## Volume per atom, density and bulk modulus across a set of crystals of space group Pm-3m

In the following table, 6 crystals of space group Pm-3m are compared by their volume per atom, density and bulk modulus. These values come from calculations with TPSS in VASP. The mean atomic mass does not come from the calculations, since it is fixed by the chemical formula.

| crystal | mean atomic mass (u) | volume per atom (Å³) | density (g/cm³) | bulk modulus (GPa) |
|---|---|---|---|---|
| Bi | 209.0 | 34.45 | 10.072 | 49.96 |
| Sb | 121.8 | 29.62 | 6.825 | 58.76 |
| Ge | 72.6 | 18.36 | 6.568 | 87.30 |
| V4CN3 | 32.2 | 8.75 | 6.113 | 327.24 |
| Ca3SnO | 51.0 | 22.60 | 3.746 | 56.33 |
| Ca3TeC | 52.0 | 25.46 | 3.389 | 44.03 |

Of the crystals in the table, Bi has the highest density, at 10.072 g/cm³, and Ca3TeC has the lowest density, at 3.389 g/cm³. The density and the mean atomic mass seem to follow each other: in most cases, a crystal with a higher density also has a higher mean atomic mass.

V4CN3 departs from this tendency: its density is higher than that of Ca3TeC (6.113 g/cm³ against 3.389 g/cm³), yet its mean atomic mass is lower (32.2 u against 52.0 u). The heavier atoms of Ca3TeC would on their own raise the density, but they take up more room, at 25.46 Å³ per atom against 8.75 Å³ for V4CN3. As density is the mean atomic mass divided by the volume per atom, this is why Ca3TeC ends up the less dense of the two.